The table lists maximum atomic spin moment, formation energy and volume per atom for 7 crystals that contain nickel. All values were calculated with PBE+U in VASP.

```
crystal       structure  max. spin moment of an atom (μB)  formation energy (eV/atom)  volume per atom (Å³)
Gd3Ga5Ni2Ge4       Immm                              6.92                       -0.49                 18.57
CoNi3Ag4O8         C2/m                              1.70                       -0.73                 10.99
NbMn2NiO8          C2/c                              3.34                       -1.84                 10.50
Ba2LuNi3O7         Pmmm                              1.68                       -2.23                 13.39
KNiCuF5            Imma                              1.82                       -2.35                 14.53
Ta2Mn2Ni2O9       P-3c1                              4.58                       -2.44                 11.45
Na2ScNiF7          Imma                              1.84                       -3.31                 13.63
```

At 18.57 Å³, the volume per atom of Gd3Ga5Ni2Ge4 is the largest in the table. The smallest is that of NbMn2NiO8, at 10.50 Å³. Knowing the maximum atomic spin moment of a crystal here says little about its volume per atom. The mean volume per atom is 11.58 Å³ for the 4 crystals that contain oxygen and 15.58 Å³ for all others.